The density, minimum optical phonon frequency, lattice parameter a and maximum zone-centre phonon frequency without LO shift of crystals of space group P-3m1 that contain tungsten

Below are 7 crystals of space group P-3m1 that contain tungsten with their density, minimum optical phonon frequency, lattice parameter a and maximum zone-centre phonon frequency without LO shift. Every value comes from an EAM calculation in LAMMPS.

```json
[
  {"crystal": "Ta2W", "density (g/cm³)": 17.56, "min. optical phonon at Γ (cm⁻¹)": 98.50, "a (Å)": 4.61, "max. phonon at Γ, no LO shift (cm⁻¹)": 169.7},
  {"crystal": "TaW2", "density (g/cm³)": 18.43, "min. optical phonon at Γ (cm⁻¹)": 112.37, "a (Å)": 4.54, "max. phonon at Γ, no LO shift (cm⁻¹)": 186.3},
  {"crystal": "Ta4W5", "density (g/cm³)": 18.16, "min. optical phonon at Γ (cm⁻¹)": 88.63, "a (Å)": 4.55, "max. phonon at Γ, no LO shift (cm⁻¹)": 186.7},
  {"crystal": "W2Mo", "density (g/cm³)": 16.16, "min. optical phonon at Γ (cm⁻¹)": 142.55, "a (Å)": 4.48, "max. phonon at Γ, no LO shift (cm⁻¹)": 243.9},
  {"crystal": "Co2NiW3", "density (g/cm³)": 14.21, "min. optical phonon at Γ (cm⁻¹)": 106.76, "a (Å)": 4.35, "max. phonon at Γ, no LO shift (cm⁻¹)": 245.2},
  {"crystal": "WMo2", "density (g/cm³)": 13.16, "min. optical phonon at Γ (cm⁻¹)": 158.52, "a (Å)": 4.47, "max. phonon at Γ, no LO shift (cm⁻¹)": 254.2},
  {"crystal": "Ti4W5", "density (g/cm³)": 12.36, "min. optical phonon at Γ (cm⁻¹)": 102.39, "a (Å)": 4.55, "max. phonon at Γ, no LO shift (cm⁻¹)": 297.7}
]
```

The density ranges from 12.36 g/cm³ for Ti4W5 to 18.43 g/cm³ for TaW2. As a rule, though not without exceptions, a higher density goes with a lower maximum zone-centre phonon frequency without LO shift in this table. Compare TaW2 with Ta2W: a higher density for TaW2 (18.43 g/cm³ against 17.56 g/cm³) comes with a higher maximum zone-centre phonon frequency without LO shift (186.3 cm⁻¹ against 169.7 cm⁻¹). The 3 crystals that contain tantalum have a mean density of 18.05 g/cm³, the others one of 13.97 g/cm³.